Listed below are 15 hydrogen interstitials together with their maximum atomic spin moment and gap between filled and empty levels. The values come from r2SCAN calculations performed in the unnamed plane-wave code.

```
crystal     crystal structure                                                                   defect  max. spin moment of an atom (μB)  gap between filled and empty levels (eV)
CsHgF3                 P4/mmm  H interstitial, +2% biaxial strain in the (001) plane, cell of 31 atoms                               0.7                                      1.08
K2TaNbO6               P4/mmm                                         H interstitial, cell of 41 atoms                               0.6                                      0.17
MnS                      R-3m                                         H interstitial, cell of 29 atoms                               4.3                                      1.41
Tl2HgSiTe4              I-42m                                         H interstitial, cell of 33 atoms                               0.2                                      0.05
C                    P6_3/mmc                                         H interstitial, cell of 73 atoms                               0.1                                      1.71
Ba2MnMoO6               Fm-3m                                         H interstitial, cell of 31 atoms                               4.1                                      0.00
Si2N2O                 Cmc2_1                                         H interstitial, cell of 41 atoms                               0.7                                      3.74
LuScSi2O7                  C2                                         H interstitial, cell of 34 atoms                               0.3                                      0.00
Rb2MnS2                  Ibam                                         H interstitial, cell of 31 atoms                               4.2                                      1.48
CrCuS2                    R3m                                         H interstitial, cell of 29 atoms                               2.8                                      0.05
Y2O3                     R-3c                                         H interstitial, cell of 31 atoms                               0.4                                      2.04
Mn2O3                    Ia-3                                         H interstitial, cell of 41 atoms                               3.6                                      0.00
ThRbCuS3                 Cmcm                                         H interstitial, cell of 37 atoms                               0.4                                      0.91
BaMn2Sb2               I4/mmm                                         H interstitial, cell of 26 atoms                               4.2                                      0.28
MnCdSe2                    Cm                                         H interstitial, cell of 33 atoms                               4.3                                      1.19
```

For the 6 entries that contain manganese, the maximum atomic spin moment averages 4.1 μB. The corresponding mean for the other entries is 0.7 μB. Comparing the gap between filled and empty levels with the maximum atomic spin moment across the table reveals no consistent pattern.